The density of states near the Fermi level and work function of films that contain calcium

Here we have 9 films that contain calcium. For each one the table gives the density of states near the Fermi level and work function. These are calculated values, from PBE runs in SIESTA 5.4.2. Keep in mind where the structures come from. They were relaxed earlier with PBEsol.

```json
[
  {"crystal": "CaLaCd2(110)", "crystal structure": "–", "film": "11 Å, Ca at the surface", "DOS within 0.2 eV of the Fermi level (states/eV per atom)": 0.76, "work function (eV)": 2.33},
  {"crystal": "CaLa2YCd4(110)", "crystal structure": "–", "film": "11 Å, Y at the surface", "DOS within 0.2 eV of the Fermi level (states/eV per atom)": 1.00, "work function (eV)": 2.64},
  {"crystal": "CaMn2Ge2(100)", "crystal structure": "I4/mmm", "film": "5.9 Å", "DOS within 0.2 eV of the Fermi level (states/eV per atom)": 0.67, "work function (eV)": 3.40},
  {"crystal": "Ca2CuCl2O2(100)", "crystal structure": "I4/mmm", "film": "3.8 Å", "DOS within 0.2 eV of the Fermi level (states/eV per atom)": 0.19, "work function (eV)": 5.35},
  {"crystal": "CaHfZnIr(110)", "crystal structure": "F-43m", "film": "7.0 Å", "DOS within 0.2 eV of the Fermi level (states/eV per atom)": 0.60, "work function (eV)": 2.87},
  {"crystal": "CaMgSi(11-20)", "crystal structure": "–", "film": "9 Å, Mg at the surface", "DOS within 0.2 eV of the Fermi level (states/eV per atom)": 0.60, "work function (eV)": 3.25},
  {"crystal": "CaLa2ScCd4(110)", "crystal structure": "–", "film": "11 Å, Sc at the surface", "DOS within 0.2 eV of the Fermi level (states/eV per atom)": 1.05, "work function (eV)": 2.69},
  {"crystal": "CaCdPb(10-10)", "crystal structure": "P-62m", "film": "6.7 Å", "DOS within 0.2 eV of the Fermi level (states/eV per atom)": 0.64, "work function (eV)": 2.74},
  {"crystal": "CaMn2P2(11-20)", "crystal structure": "P-3m1", "film": "5.6 Å", "DOS within 0.2 eV of the Fermi level (states/eV per atom)": 0.61, "work function (eV)": 3.09}
]
```

A rough rule holds in this set. A larger work function tends to come with a lower density of states near the Fermi level. Treat it as a tendency only. Here is a case that breaks the rule. CaMn2Ge2(100) has a work function of 3.40 eV, CaHfZnIr(110) one of 2.87 eV. So the work function is larger for CaMn2Ge2(100). Its density of states near the Fermi level is 0.67 states/eV per atom, though, and that is higher than 0.60 states/eV per atom for CaHfZnIr(110). Take CaLa2ScCd4(110) and CaCdPb(10-10). By work function they are almost twins, at 2.69 eV and 2.74 eV. By density of states near the Fermi level they differ clearly, at 1.05 states/eV per atom and 0.64 states/eV per atom.